Survey of band gap, volume per atom and density across crystals of space group Cm

The table below gives the band gap, volume per atom and density of 7 crystals of space group Cm, calculated with LDA in VASP 6.6.1. The mean atomic mass is not a calculated result but follows directly from the chemical formula.

| crystal | band gap (eV) | volume per atom (Å³) | density (g/cm³) | mean atomic mass (u) |
|---|---|---|---|---|
| VWN | 0.00 | 11.0 | 12.47 | 82.93 |
| TaNb5N6 | 0.27 | 10.5 | 9.61 | 60.79 |
| Ga6SbN5 | 0.00 | 13.3 | 6.34 | 50.84 |
| B4SbAs3 | 0.79 | 14.4 | 5.62 | 48.72 |
| Ga3AlN4 | 2.66 | 10.9 | 5.57 | 36.52 |
| Ge2Sb2Se2S3 | 0.00 | 22.9 | 5.18 | 71.43 |
| Cs2Cd2Sb2SeS5 | 1.08 | 27.9 | 4.83 | 81.12 |

There is a general tendency for the volume per atom to be smaller where the density is higher, although the pattern is not strict. One departure from the trend involves Ga6SbN5 and Ga3AlN4. The density is 6.34 g/cm³ for Ga6SbN5 and 5.57 g/cm³ for Ga3AlN4, whereas the volume per atom is 13.3 Å³ and 10.9 Å³ respectively, so the volume per atom of Ga6SbN5 is larger despite its higher density. The higher density of Ga6SbN5 compared with Ga3AlN4, despite its larger volume per atom, is explained by its mean atomic mass: 50.84 u, as opposed to 36.52 u. At 12.47 g/cm³, the density of VWN exceeds that of every other entry, and at 4.83 g/cm³, the density of Cs2Cd2Sb2SeS5 is below all the rest.

LDA usually gives volumes slightly smaller than measured, and so densities slightly too high.